### Defect formation energy and density of states near the Fermi level across a set of rhodium vacancies

Using GPAW with PBEsol, the defect formation energy and density of states near the Fermi level were calculated for 10 rhodium vacancies, and the results are gathered in the table.

| crystal | crystal structure | defect | defect formation energy (eV) | DOS within 0.4 eV of the Fermi level (states/eV per atom) |
|---|---|---|---|---|
| LiHf2InRh4 | R-3m | Rh vacancy (next to 4 Hf, 1 In, 3 Li and 6 Rh), cell of 31 atoms | 2.5 | 0.4 |
| Rh3Si2 | P-3m1 | Rh vacancy (11-fold site), −1% biaxial strain in the (0001) plane, cell of 29 atoms | 1.0 | 0.3 |
| RhB | NiAs type | Rh vacancy, cell of 31 atoms | 2.3 | 0.2 |
| Al3Rh | Cu3Au type | Rh vacancy, cell of 31 atoms | 2.5 | 0.3 |
| Nb3Rh | Pm-3n | Rh vacancy, cell of 31 atoms | 4.6 | 1.0 |
| YRh2 | cubic Laves | Rh vacancy, cell of 23 atoms | 2.4 | 0.7 |
| RhTe | NiAs type | Rh vacancy, cell of 31 atoms | −0.1 | 0.6 |
| Ga2Rh5As | Pbam | Rh vacancy (next to 2 As, 4 Ga and 8 Rh), cell of 31 atoms | 1.2 | 0.5 |
| PtRh5B6 | R32 | Rh vacancy (site 1 of 2), cell of 23 atoms | 2.7 | 0.3 |
| Al5Rh | Amm2 | Rh vacancy, cell of 35 atoms | 2.7 | 0.4 |

Among these crystals, the Rh vacancy in Nb3Rh has the highest defect formation energy at 4.6 eV, while the Rh vacancy in RhTe has the lowest at −0.1 eV. Within this table, the defect formation energy and the density of states near the Fermi level show no clear relation to each other.

All defects considered here are neutral. Their energies are for atoms exchanged with the pure elements.